Calculated band gaps for crystals of three elements

For this table we calculated the band gaps of 8 crystals of three elements, using PBE+D4 as implemented in the unnamed code. The mean atomic mass column needs no calculation of its own, since the formula fixes it.

\begin{tabular}{lrr}
\hline
crystal & band gap (eV) & mean atomic mass (u) \\
\hline
HfSiO4 (I4\_1/amd) & 5.39 & 45 \\
Ge2Sb2Te5 (P-3m1) & 0.01 & 114 \\
ZrSiO4 (I4\_1/amd) & 4.69 & 31 \\
SrSnO3 (I4/mcm) & 1.77 & 51 \\
LiAlO2 (R-3m) & 6.43 & 16 \\
KMgF3 (cubic perovskite) & 7.06 & 24 \\
LiInTe2 (chalcopyrite) & 1.52 & 94 \\
ZnAl2O4 (spinel) & 4.02 & 26 \\
\hline
\end{tabular}

The band gap spans from 0.01 eV for Ge2Sb2Te5 up to 7.06 eV for KMgF3. Looking at band gap and mean atomic mass side by side, most crystals with a larger band gap show a lower mean atomic mass. One exception is HfSiO4. Its band gap is larger than that of ZnAl2O4 (5.39 eV against 4.02 eV), yet its mean atomic mass is higher (45 u against 26 u).